The table below lists the Young's modulus, bulk modulus, minimum optical phonon frequency and Poisson's ratio of 11 crystals of three elements, all calculated with MACE-MPA-0+D3(BJ) in MACE 0.3.16.

```json
[
  {"crystal": "NiRuSi2", "structure": "P2_1", "Young's modulus (GPa)": 255.06, "bulk modulus (GPa)": 240.5, "min. optical phonon at Γ (cm⁻¹)": 130, "Poisson's ratio": 0.32},
  {"crystal": "VAlO4", "structure": "Cmmm", "Young's modulus (GPa)": 291.24, "bulk modulus (GPa)": 207.4, "min. optical phonon at Γ (cm⁻¹)": -218, "Poisson's ratio": 0.27},
  {"crystal": "VGaO4", "structure": "Cmmm", "Young's modulus (GPa)": 221.93, "bulk modulus (GPa)": 190.1, "min. optical phonon at Γ (cm⁻¹)": -229, "Poisson's ratio": 0.31},
  {"crystal": "ScInO3", "structure": "R-3c", "Young's modulus (GPa)": 129.06, "bulk modulus (GPa)": 142.3, "min. optical phonon at Γ (cm⁻¹)": -159, "Poisson's ratio": 0.35},
  {"crystal": "Ca3ZnO4", "structure": "Pm-3m", "Young's modulus (GPa)": 191.71, "bulk modulus (GPa)": 123.6, "min. optical phonon at Γ (cm⁻¹)": -116, "Poisson's ratio": 0.24},
  {"crystal": "ScBi3O6", "structure": "R3", "Young's modulus (GPa)": 69.45, "bulk modulus (GPa)": 97.2, "min. optical phonon at Γ (cm⁻¹)": 79, "Poisson's ratio": 0.38},
  {"crystal": "Al4As3P", "structure": "Pmm2", "Young's modulus (GPa)": 97.20, "bulk modulus (GPa)": 92.5, "min. optical phonon at Γ (cm⁻¹)": 89, "Poisson's ratio": 0.32},
  {"crystal": "Ga4InP5", "structure": "R3m", "Young's modulus (GPa)": 98.53, "bulk modulus (GPa)": 79.8, "min. optical phonon at Γ (cm⁻¹)": 47, "Poisson's ratio": 0.29},
  {"crystal": "HfSn4S10", "structure": "C2/m", "Young's modulus (GPa)": 63.37, "bulk modulus (GPa)": 43.4, "min. optical phonon at Γ (cm⁻¹)": 46, "Poisson's ratio": 0.26},
  {"crystal": "Hf4Se7S", "structure": "Cm", "Young's modulus (GPa)": 63.05, "bulk modulus (GPa)": 33.9, "min. optical phonon at Γ (cm⁻¹)": 24, "Poisson's ratio": 0.19},
  {"crystal": "LiBiI4", "structure": "C2/m", "Young's modulus (GPa)": 20.64, "bulk modulus (GPa)": 14.1, "min. optical phonon at Γ (cm⁻¹)": 37, "Poisson's ratio": 0.26}
]
```

The highest Young's modulus we found belongs to VAlO4, at 291.24 GPa. The lowest belongs to LiBiI4, at 20.64 GPa. Crystals with a higher Young's modulus mostly also have a higher bulk modulus. One case that goes against this is Ga4InP5 compared with ScBi3O6. With a Young's modulus of 98.53 GPa against 69.45 GPa, Ga4InP5 has the higher Young's modulus, but its bulk modulus of 79.8 GPa is lower than the 97.2 GPa of ScBi3O6. The 5 crystals that contain oxygen have a mean Young's modulus of 180.68 GPa, compared with 99.64 GPa for the others. The phonon table uses negative numbers for imaginary frequencies. Where one of these shows up, the structure is not stable in this form.